**Computed density of states near the Fermi level and net spin moment per atom for films that contain aluminium**

Calculation setup: LDA, code SIESTA. The table gives density of states near the Fermi level and net spin moment per atom for 17 films that contain aluminium. Geometries come from an earlier relaxation with PBEsol.

```
crystal                crystal structure                     film  DOS within 0.2 eV of the Fermi level (states/eV per atom)  net moment per atom (μB)
MnAlCo2(110)                           –  10 Å, Al at the surface                                                        1.0                      0.99
Al13Co6Ni3Pt2Ir6(110)                  –   8 Å, Pt at the surface                                                        0.7                      0.11
AlFe(110)                      CsCl type                   10.3 Å                                                        1.0                      0.58
MnAlGe(100)                       P4/nmm                    7.7 Å                                                        0.7                      0.74
Mn2ZnAl(110)                      P4/mmm                    7.7 Å                                                        0.9                      1.29
AlCo(11-20)                      WC type                    6.8 Å                                                        1.0                      0.29
AlCoRu(001)                         Cmcm                   10.6 Å                                                        1.3                      0.57
Mn2AlW(110)                      Heusler                    4.1 Å                                                        1.0                      0.69
Ti3Al3Cu3Ir(11-20)                     –   8 Å, Ti at the surface                                                        0.9                      0.00
MnAlNi2(110)                     Heusler                    8.1 Å                                                        0.7                      0.99
Al2CoCu(110)                      P4/mmm                    8.1 Å                                                        0.6                      0.00
TiTaAl3Co(010)                      Amm2                    7.5 Å                                                        0.8                      0.00
Al2CoRu(110)                      P4/mmm                    6.2 Å                                                        1.1                      0.12
VAl3(100)                         I4/mmm                    5.6 Å                                                        0.7                      0.10
AlCo3Ru2(100)                          –   9 Å, Al at the surface                                                        1.3                      0.30
Mn5Al3Co10Sn2(110)                     –  10 Å, Sn at the surface                                                        0.9                      0.96
TaMn2Al(110)                     Heusler                    8.4 Å                                                        1.0                      0.68
```

Net spin moment per atom and density of states near the Fermi level show no clear relation in this table. For the 7 entries that contain manganese, the average net spin moment per atom comes to 0.91 μB, and for the remainder to 0.21 μB.